Mean nearest-neighbour distance and density for a set of crystals of space group Pmm2

The table lists the mean nearest-neighbour distance and density of 13 crystals of space group Pmm2, calculated with CHGNet 0.3.0 in the chgnet package. Unlike the other columns, the mean atomic mass follows from the chemical formula rather than from calculation.

| crystal | mean nearest-neighbour distance (Å) | mean atomic mass (u) | density (g/cm³) |
|---|---|---|---|
| Ti11VO24 | 1.874 | 26.71 | 3.4 |
| AlInAsP | 2.502 | 61.92 | 4.2 |
| Al3BSb4 | 2.595 | 72.35 | 4.6 |
| SiGe7 | 2.464 | 67.06 | 4.8 |
| Li2TaNbO6 | 1.953 | 38.37 | 4.9 |
| ZrHfTi2Se8 | 2.588 | 83.10 | 5.6 |
| Ba2ScNbO6 | 2.184 | 50.85 | 5.8 |
| Zr2HfNbO8 | 2.074 | 48.49 | 7.0 |
| Zr2HfMoO8 | 2.083 | 48.74 | 7.1 |
| NbCrN2 | 2.108 | 43.23 | 7.3 |
| FeCoNiCu | 2.461 | 59.25 | 8.7 |
| InAg6Sn | 2.940 | 110.09 | 9.1 |
| GaCuAg5Sn | 2.805 | 98.92 | 9.2 |

Among the listed crystals, mean nearest-neighbour distance is largest for InAg6Sn (2.940 Å) and smallest for Ti11VO24 (1.874 Å). A higher mean atomic mass is mostly accompanied by a larger mean nearest-neighbour distance. For SiGe7 and AlInAsP the trend does not hold: SiGe7 has the higher mean atomic mass (67.06 u, 61.92 u for AlInAsP), and its mean nearest-neighbour distance of 2.464 Å is smaller than the 2.502 Å of AlInAsP.